Calculated minimum direct gaps of crystals that contain potassium

The table lists the minimum direct gaps of 7 crystals that contain potassium, which we calculate with RPBE in GPAW. We take the crystal structures as relaxed with PBE and do not relax them again. We take the mean atomic mass directly from the formula, not from the calculations.

<table>
<tr><th>crystal</th><th>minimum direct gap (eV)</th><th>mean atomic mass (u)</th></tr>
<tr><td>KAsF6 (R-3)</td><td>5.224</td><td>28.5</td></tr>
<tr><td>KLiTaNbO6 (R3)</td><td>2.695</td><td>41.6</td></tr>
<tr><td>K2TaNbO6 (R3m)</td><td>2.288</td><td>44.8</td></tr>
<tr><td>KZr2BiO6 (Pmm2)</td><td>3.417</td><td>52.7</td></tr>
<tr><td>K2PtCl6 (Fm-3m)</td><td>1.838</td><td>54.0</td></tr>
<tr><td>K2PtBr6 (Fm-3m)</td><td>1.185</td><td>83.6</td></tr>
<tr><td>K2PtI6 (Fm-3m)</td><td>0.479</td><td>115.0</td></tr>
</table>

Among the crystals, KAsF6 reaches the largest minimum direct gap with 5.224 eV, while K2PtI6 shows the smallest minimum direct gap with 0.479 eV. The table shows a tendency for the mean atomic mass to decrease as the minimum direct gap increases. A comparison of KZr2BiO6 and KLiTaNbO6 runs against this tendency. KZr2BiO6 has the larger minimum direct gap of the two (3.417 eV against 2.695 eV), while its mean atomic mass (52.7 u) is higher than that of KLiTaNbO6 (41.6 u).